For 9 crystals with the Heusler structure that contain platinum, the volume per atom, Fermi velocity and density of states near the Fermi level were calculated with PBE in GPAW 26.7.0, and the table gathers the results.

```
crystal  volume per atom (Å³)  mean Fermi velocity (×10⁵ m/s)  DOS within 0.2 eV of the Fermi level (states/eV per atom)
LiIn2Pt                  18.0                           10.87                                                      0.251
Al2CoPt                  13.4                            6.39                                                      0.305
LiMg2Pt                  16.6                            8.22                                                      0.367
Mg2PdPt                  16.0                            7.65                                                      0.376
BePt2Si                  13.1                            7.28                                                      0.447
AuPt2Sn                  17.6                            8.80                                                      0.453
BeGaPt2                  13.6                            7.33                                                      0.459
BePt2Ge                  13.9                            6.21                                                      0.513
FeCoPt2                  14.0                            2.61                                                      1.343
```

Where the Fermi velocity is higher, the volume per atom is usually larger too. One pair that goes against it is BePt2Si and FeCoPt2. Although BePt2Si has the higher Fermi velocity, 7.28 ×10⁵ m/s compared with 2.61 ×10⁵ m/s, its volume per atom of 13.1 Å³ is smaller than the 14.0 Å³ of FeCoPt2. The 3 crystals that contain beryllium have a mean volume per atom of 13.5 Å³, against 15.9 Å³ for the rest. Across the table, volumes per atom run from 13.1 Å³ for BePt2Si to 18.0 Å³ for LiIn2Pt.